Table: maximum shift of a host atom, outward shift of the neighbours and defect formation energy for barium vacancies

This table lists the maximum shift of a host atom, outward shift of the neighbours and defect formation energy of 12 barium vacancies. All values were calculated with PBEsol in Quantum ESPRESSO 7.5.

```
crystal     crystal structure                                       defect  max. shift of a host atom (Å)  mean outward shift of neighbours (Å)  defect formation energy (eV)
BaMoO3       cubic perovskite                 Ba vacancy, cell of 34 atoms                           0.04                                  0.02                          3.45
BaCaGe2O6              P4/mmm                 Ba vacancy, cell of 39 atoms                           0.08                                  0.05                          8.16
Ba2HfTiO6                Amm2                 Ba vacancy, cell of 29 atoms                           0.11                                  0.06                          8.99
Ba2ZrHfO6              P4/mmm                 Ba vacancy, cell of 29 atoms                           0.12                                  0.09                          8.82
BaSnO3       cubic perovskite                 Ba vacancy, cell of 39 atoms                           0.13                                  0.13                          9.03
BaSe                rock salt                 Ba vacancy, cell of 31 atoms                           0.13                                  0.13                          2.76
BaAlBO3F2               P-62c                 Ba vacancy, cell of 47 atoms                           0.14                                  0.12                         11.66
Ba3CaRu2O9              P-3m1   Ba vacancy (site 1 of 2), cell of 29 atoms                           0.15                                  0.03                          6.60
Ba3TiMoO8                 R3m  Ba vacancy (10-fold site), cell of 25 atoms                           0.15                                  0.03                          9.17
BaRh2As2               I4/mmm                 Ba vacancy, cell of 24 atoms                           0.17                                 −0.02                          2.48
Ba2Mg                  I4/mcm                 Ba vacancy, cell of 23 atoms                           0.46                                 −0.05                          0.95
Ba4As3                  I-43d                 Ba vacancy, cell of 27 atoms                           0.52                                  0.00                          1.83
```

Compare two groups. Group one: the 8 crystals that contain oxygen, with a mean outward shift of the neighbours of 0.07 Å. Group two: the rest, with 0.01 Å. The outward shift of the neighbours and the defect formation energy tend to rise together in this table. A crystal with a larger outward shift of the neighbours will most often have a higher defect formation energy. A few may break the pattern. Not every pair follows the trend. For the Ba vacancy in BaSe the outward shift of the neighbours is 0.13 Å and the defect formation energy is 2.76 eV. For the Ba vacancy in Ba3TiMoO8 they are 0.03 Å and 9.17 eV. So the Ba vacancy in BaSe has the larger outward shift of the neighbours, but its defect formation energy is lower. The defect energies refer to exchange of atoms with the pure elements. The defects themselves are neutral.